Crystals that contain sulfur, minimum direct gaps

Table of minimum direct gaps, calculated with GLLB-SC in GPAW, covering 9 crystals that contain sulfur. These calculations use geometries relaxed earlier with r2SCAN. Unlike the other columns, the mean atomic mass follows from the formula alone.

| crystal | structure | mean atomic mass (u) | minimum direct gap (eV) |
|---|---|---|---|
| MgS | rock salt | 28.18 | 6.289 |
| Mg2SeS | P-4m2 | 39.91 | 5.403 |
| ZnS | P6_3mc | 48.72 | 3.694 |
| Zn2CdSeS2 | P3m1 | 64.38 | 1.635 |
| Rb2S | antifluorite | 67.67 | 5.809 |
| Sn2SeS3 | Imm2 | 68.76 | 1.610 |
| ZnAlInTe2S2 | C2 | 75.21 | 1.861 |
| ZnHgSeS | R3m | 94.25 | 0.911 |
| Pb8Se5S3 | Pmm2 | 134.29 | 0.978 |

The mean atomic mass broadly runs against the minimum direct gap: a larger minimum direct gap usually comes with a lower mean atomic mass. Compare Rb2S with ZnS: Rb2S has the larger minimum direct gap (5.809 eV against 3.694 eV) but the higher mean atomic mass (67.67 u against 48.72 u). Averaged over the 5 crystals that contain selenium, the minimum direct gap is 2.107 eV. The remaining crystals average 4.413 eV.